The table lists the calculated mean nearest-neighbour distance and minimum direct gap of 8 single layers that contain sulfur, obtained with r2SCAN+D4 in VASP.

| crystal | mean nearest-neighbour distance (Å) | minimum direct gap (eV) |
|---|---|---|
| Sb2AsPS8 | 2.156 | 1.4 |
| SiS2 | 2.302 | 2.4 |
| GaInS2 | 2.430 | 2.5 |
| GaTlSeS | 2.521 | 0.7 |
| InS | 2.522 | 2.4 |
| Sb2S3 | 2.702 | 1.2 |
| BiSbS3 | 2.732 | 1.4 |
| Bi2S3 | 2.774 | 1.8 |

The data show no clear connection between the minimum direct gap and the mean nearest-neighbour distance.